Using VASP 6.6.1 and PBE, we calculated the volume per atom and maximum atomic spin moment for 10 crystals that contain iron, and the table shows the results.

| crystal | structure | volume per atom (Å³) | max. spin moment of an atom (μB) |
|---|---|---|---|
| TaFeSn2O6 | P4/mmm | 12.84 | 3.4 |
| Nb2Fe21C6 | Fm-3m | 10.08 | 2.5 |
| Fe4Ni8As5 | C2/m | 12.45 | 2.3 |
| V3Fe3B | Fd-3m | 11.56 | 1.7 |
| MnFeNi9Pt | P3m1 | 11.61 | 3.4 |
| Mg8Fe3Sn | P6_3cm | 19.50 | 2.3 |
| Fe3C2 | I4/mmm | 9.19 | 2.1 |
| Fe2Ni8PdPt | P2/m | 11.90 | 3.0 |
| Zr3TiFe8 | R3m | 14.08 | 1.9 |
| Ba2Fe3As4 | Ibam | 23.13 | 2.0 |

In this table, volume per atom and maximum atomic spin moment show no clear connection. Averaged over the 3 crystals that contain nickel, the maximum atomic spin moment is 2.9 μB. Averaged over all the others, it is 2.3 μB. A similar volume per atom does not guarantee a similar maximum atomic spin moment. V3Fe3B and MnFeNi9Pt are close in volume per atom (11.56 Å³ and 11.61 Å³) yet differ clearly in maximum atomic spin moment (1.7 μB and 3.4 μB).